**Films that contain oxygen with their computed band gap and surface energy**

The table below lists the band gap and surface energy of 16 films that contain oxygen. All values were calculated with PBEsol in Quantum ESPRESSO 7.5.

\begin{tabular}{lrrrr}
\hline
crystal & crystal structure & film & band gap (eV) & surface energy (J/m²) \\
\hline
Hf3TiO8(010) & Immm & 10.1 Å & 2.2 & 1.171 \\
Li2VMoO4(010) & C2/m & 5.5 Å & 0.0 & 1.442 \\
HfGeO4(001) & I4\_1/a & 7.8 Å & 3.7 & 1.126 \\
Sr3Al2O6(101) & I4/mmm & 11.0 Å & 2.3 & 0.976 \\
TiO2(10-11) & P3\_121 & 3.9 Å & 2.7 & 0.541 \\
NaMoSO(11-20) & R3m & 6.1 Å & 0.0 & 0.398 \\
LiScO2(001) & P4\_12\_12 & 8.2 Å & 3.4 & 1.264 \\
NiO(101) & P4\_2/mmc & 7.3 Å & 0.0 & 1.221 \\
GaInO3(100) & C2/m & 6.4 Å & 2.0 & 0.476 \\
HfSiO4(110) & I4\_1/amd & 4.6 Å & 4.0 & 1.378 \\
Ta2O5(100) & Pmmn & 5.8 Å & 2.3 & 0.753 \\
MgZnO2(11-20) & R-3m & 4.5 Å & 0.3 & 1.996 \\
ZrGeO4(101) & I4\_1/a & 8.8 Å & 3.3 & 1.622 \\
TaNbO5(100) & Pmn2\_1 & 3.8 Å & 2.8 & 0.608 \\
Ba2CaB2O6(100) & C2/m & 12.6 Å & 3.1 & 0.868 \\
RhWS2O2(010) & Cmmm & 4.0 Å & 0.0 & 1.463 \\
\hline
\end{tabular}

If you sort the entries by surface energy, the band gap does not follow any clear pattern. At 1.996 J/m², MgZnO2(11-20) tops the table in surface energy, while NaMoSO(11-20) sits at the bottom with 0.398 J/m².